In the following table, 9 crystals of space group I4/mmm are compared by their minimum direct gaps, as calculated with PBE in CP2K 2026.2. Before these calculations, all structures had been relaxed using r2SCAN. No calculation is involved in the mean atomic mass, which is obtained from the formula of each crystal.

| crystal | minimum direct gap (eV) | mean atomic mass (u) |
|---|---|---|
| Ca4CBr4 | 0.3 | 54.7 |
| BaCu2Se2 | 0.3 | 84.5 |
| Cd4CCl4 | 1.0 | 67.1 |
| Cd4CF4 | 1.9 | 59.7 |
| Ba3Zr2O7 | 3.3 | 58.9 |
| MgC2 | 3.6 | 16.1 |
| K3ScCl4F2 | 4.3 | 34.2 |
| Li3ScCl4F2 | 4.3 | 24.6 |
| SiO2 | 5.4 | 20.0 |

- A higher mean atomic mass tends to go with a smaller minimum direct gap, although the relation is not strict.
- Against this tendency, the minimum direct gap of Cd4CF4 is larger than that of Ca4CBr4, 1.9 eV as opposed to 0.3 eV, even though Cd4CF4 has the higher mean atomic mass of the two (59.7 u as opposed to 54.7 u).
- Averaged over the 4 crystals that contain carbon, the minimum direct gap is 1.7 eV. The remaining crystals give a mean of 3.5 eV.